For 12 crystals that contain lead, the table lists elastic constant C44, volume per atom, band gap and transverse speed of sound. These are calculated values, obtained with r2SCAN in the unnamed code.

| crystal | structure | C44 (GPa) | volume per atom (Å³) | band gap (eV) | transverse speed of sound (km/s) |
|---|---|---|---|---|---|
| Si2PbN4 | I-42d | 133.26 | 11.73 | 1.31 | 3.7 |
| BaTi2PbO6 | Fm-3m | 121.50 | 12.47 | 2.21 | 3.9 |
| GaPb2SbO6 | P4/mmm | 92.42 | 12.52 | 1.40 | 3.2 |
| CaSn2PbO6 | P4/mmm | 81.53 | 13.24 | 2.45 | 3.6 |
| NbPbO3 | cubic perovskite | 18.01 | 13.37 | 0.00 | 2.2 |
| PbF2 | fluorite | 23.05 | 17.29 | 4.93 | 1.8 |
| WPb2 | P6_422 | 40.46 | 22.11 | 0.00 | 1.6 |
| ThPb3 | Cu3Au type | 28.27 | 29.32 | 0.00 | 1.3 |
| Pb3Te2S | P-3m1 | 42.32 | 31.90 | 0.91 | 1.9 |
| Pb4Te3Se | R3m | 30.74 | 34.25 | 0.74 | 1.6 |
| PbTe | rock salt | 15.43 | 34.87 | 1.09 | 1.8 |
| GeSnPb4 | P3m1 | 13.51 | 37.53 | 0.00 | 1.4 |

- The table suggests that the volume per atom tends to be smaller in crystals whose transverse speed of sound is higher, at least as a rule.
- Take PbTe and ThPb3, which do not fit: the transverse speed of sound of PbTe is higher (1.8 km/s, against 1.3 km/s for ThPb3), whilst its volume per atom is larger (34.87 Å³, against 29.32 Å³).
- The transverse speed of sound is highest for BaTi2PbO6, at 3.9 km/s, and lowest for ThPb3, at 1.3 km/s.

It is worth keeping in mind that some of these crystals exist only on paper, and calculations of this sort don't reveal which can be made.